### Work function and density of states near the Fermi level in films with (001) faces

This table gives calculated work function and density of states near the Fermi level of 13 films with (001) faces. The calculations were done with PBE in CP2K 2026.2. All structures were taken from an earlier relaxation with PBEsol.

```
crystal         crystal structure    film  work function (eV)  DOS within 0.2 eV of the Fermi level (states/eV per atom)
Hf2TiC3(001)                 Immm   4.8 Å                3.45                                                      0.449
Au(001)                       fcc   6.1 Å                5.25                                                      0.317
Ag(001)                       fcc   8.1 Å                4.24                                                      0.281
MgAl2Cu(001)                 Cmcm  14.2 Å                4.38                                                      0.349
CoB(001)                     Pnma   7.8 Å                5.03                                                      0.730
Cu(001)                       fcc   3.6 Å                4.84                                                      0.341
HfC(001)                rock salt  11.5 Å                4.16                                                      0.142
Hf3Co2Ge3(001)               Cmcm  19.7 Å                4.45                                                      0.686
Nb3CN2(001)                  Immm  18.8 Å                3.35                                                      0.417
TaB(001)                     Cmcm   7.9 Å                3.62                                                      0.246
TiSiGe(001)                  C2/c  10.8 Å                4.04                                                      0.651
Rh(001)                       fcc  15.2 Å                5.17                                                      1.435
CoNiSiGe(001)                P2_1  13.6 Å                4.76                                                      0.417
```

No consistent trend connects the work functions to the densities of states near the Fermi level in this set. Crystals that contain carbon, 3 in number, average 3.65 eV in work function, compared with 4.58 eV for the rest. Au(001) has the largest work function in the table (5.25 eV), and Nb3CN2(001) has the smallest work function (3.35 eV).